# The maximum atomic spin moments of crystals that contain carbon

We calculate the maximum atomic spin moments of 10 crystals that contain carbon with r2SCAN, using VASP, and collect the values in the table below. The crystal structures come from an earlier relaxation with PBE. The mean atomic mass is given by the formula and is not a calculated result.

| crystal | structure | max. spin moment of an atom (μB) | mean atomic mass (u) |
|---|---|---|---|
| NiCO3 | R-3c | 1.71 | 23.7 |
| Nb2VCN2 | I4mm | 1.78 | 46.1 |
| Mn3GaC | Pm-3m | 2.97 | 49.3 |
| Ti2TaMoCN3 | P3m1 | 0.56 | 53.3 |
| Ti2WMoC2N2 | Pm | 0.75 | 53.4 |
| Mn6GeSnC2 | P4/mmm | 2.86 | 54.5 |
| Cd2Co6CN | P4/mmm | 1.66 | 60.4 |
| Mn6GePbC2 | P4/mmm | 3.24 | 63.3 |
| Ta2NbVC4 | P-6m2 | 0.99 | 69.2 |
| Mn3IrC | P-4m2 | 3.05 | 73.8 |

The maximum atomic spin moment ranges from 0.56 μB for Ti2TaMoCN3 to 3.24 μB for Mn6GePbC2. Across the table, the mean atomic mass gives no clear indication of the maximum atomic spin moment. The mean maximum atomic spin moment is 3.03 μB among the 4 crystals that contain manganese and 1.24 μB among the others.

These results say nothing about whether each crystal can actually be synthesised. Some exist only as computed structures.